## Crystals of three elements compared by formation energy and density

For 15 crystals of three elements we computed the formation energy and density at the PBE level in Quantum ESPRESSO. The results are given in the following table. The mean atomic mass in the table comes straight from the formula, not from the calculations.

```
crystal    structure  formation energy (eV/atom)  mean atomic mass (u)  density (g/cm³)
K5LiF6         P-3m1                      −2.681                 26.37             2.45
Si14GeC        P-42m                       0.081                 29.86             2.60
TiVO4         P2_1/m                      −2.696                 27.13             2.75
LiFeP         P4/nmm                      −0.663                 31.25             3.90
TiAl2Rh         R-3m                      −0.426                 51.19             5.45
In3B5C          Amm2                       0.433                 45.61             5.80
Cd3PbF8        Pm-3m                      −2.212                 58.03             6.54
ZrNb2B6         R-3m                      −0.826                 37.99             6.59
YTaO4           Cmmm                      −3.132                 55.64             6.86
HfNb4C5         R-3m                      −0.702                 61.02             8.79
RhIrO4          Cmmm                      −0.805                 59.85             9.18
CoNi2Pd       P4/mmm                       0.020                 70.68             9.70
CrWN2          P-6m2                      −0.315                 65.96            11.55
Pt8Si5Ge3         Pm                      −0.589                119.93            12.52
Pt4Si3Ge         R3m                      −0.474                117.15            12.56
```

The density is highest for Pt4Si3Ge (12.56 g/cm³) and lowest for K5LiF6 (2.45 g/cm³). Crystals with a higher mean atomic mass tend to have a higher density as well, though not in every case. For TiAl2Rh against ZrNb2B6 it works the other way: the higher mean atomic mass belongs to TiAl2Rh (51.19 u against 37.99 u), but the density of TiAl2Rh is lower (5.45 g/cm³ against 6.59 g/cm³). A volume per atom of 15.600 Å³, against 9.575 Å³ for ZrNb2B6, is what makes TiAl2Rh the less dense crystal, despite its heavier atoms.